This exercise uses calculated data for 9 crystals that contain sodium. The table gives effective electron mass, band gap and volume per atom, obtained with PBEsol in VASP 6.6.1. The mean atomic mass is not a calculated result. It follows directly from the chemical formula. Keep in mind that PBEsol tends to give band gaps below the measured values.

| crystal | structure | mean atomic mass (u) | electron mass (mₑ) | band gap (eV) | volume per atom (Å³) |
|---|---|---|---|---|---|
| Na2O | Pn-3m | 20.7 | 0.228 | 0.64 | 20.9 |
| Na5Li3HfO6 | R3 | 27.4 | 0.464 | 3.12 | 11.8 |
| NaGaSiGeO6 | C2 | 28.9 | 0.375 | 3.52 | 11.0 |
| NaCl | rock salt | 29.2 | 0.389 | 5.02 | 21.9 |
| NaLaGe2O6 | I-42m | 40.3 | 0.346 | 1.36 | 10.7 |
| NaCdCl3 | cubic perovskite | 48.4 | 0.243 | 1.74 | 27.1 |
| NaLi2TaSe3S | Cm | 60.8 | 1.455 | 2.65 | 33.4 |
| NaAgBrCl | P3m1 | 61.6 | 0.336 | 1.90 | 29.1 |
| NaLiBi2Te4 | I-4m2 | 119.8 | 0.057 | 0.35 | 30.2 |

Next we compare the mean atomic mass with the volume per atom. Crystals with a higher mean atomic mass mostly have a larger volume per atom as well. An example against the trend is NaLaGe2O6 compared with Na2O. With 40.3 u against 20.7 u, NaLaGe2O6 has the higher mean atomic mass. Its volume per atom, however, is smaller: 10.7 Å³ against 20.9 Å³. We now average the volume per atom over two groups. For the 4 crystals that contain oxygen, the mean is 13.6 Å³. For all others it is 28.3 Å³.